Calculated bulk modulus, Young's modulus and formation energy for 12 crystals that contain iron follow. Method: PET-OMat-S, program: UPET 0.3.1.

| crystal | structure | bulk modulus (GPa) | Young's modulus (GPa) | formation energy (eV/atom) |
|---|---|---|---|---|
| GaFe2Cu2Ag3 | Pmmm | 107 | 89.7 | 0.2317 |
| Fe2Co4GePb | P4/mmm | 145 | 135.6 | 0.0847 |
| FeCo4Ni3 | P-4m2 | 182 | 237.3 | -0.0213 |
| FeCo5NiPt | Immm | 188 | 232.1 | -0.0269 |
| FeNi6Pt | Pmm2 | 190 | 201.3 | -0.0542 |
| Fe2CoPt | Cmcm | 165 | 145.8 | -0.0701 |
| Fe2SiGe3 | Fmm2 | 128 | 192.3 | -0.0830 |
| Fe6SiGe2 | P-62m | 142 | 135.4 | -0.1662 |
| Zr4In2FeCo2Ni | Amm2 | 123 | 137.9 | -0.3567 |
| Al4FeOs | Pmc2_1 | 147 | 191.2 | -0.3711 |
| BeFeNiSi | F-43m | 223 | 273.9 | -0.4826 |
| Y2Fe3Ru3Si4 | P2/m | 155 | 212.1 | -0.6090 |

- At the top of the bulk modulus range is BeFeNiSi with 223 GPa. At the bottom is GaFe2Cu2Ag3 with 107 GPa.
- In most pairs of crystals, the one with the higher Young's modulus also has the higher bulk modulus.
- The tendency does not hold for FeCo4Ni3 and FeNi6Pt. Despite a higher Young's modulus (237.3 GPa against 201.3 GPa), FeCo4Ni3 has a lower bulk modulus, 182 GPa against 190 GPa.
- Fe2SiGe3 is also an exception: it has the higher Young's modulus (192.3 GPa against 135.6 GPa for Fe2Co4GePb), yet its bulk modulus is lower, at 128 GPa against 145 GPa.
- The 5 crystals that contain nickel have a mean bulk modulus of 181 GPa. The others average 141 GPa.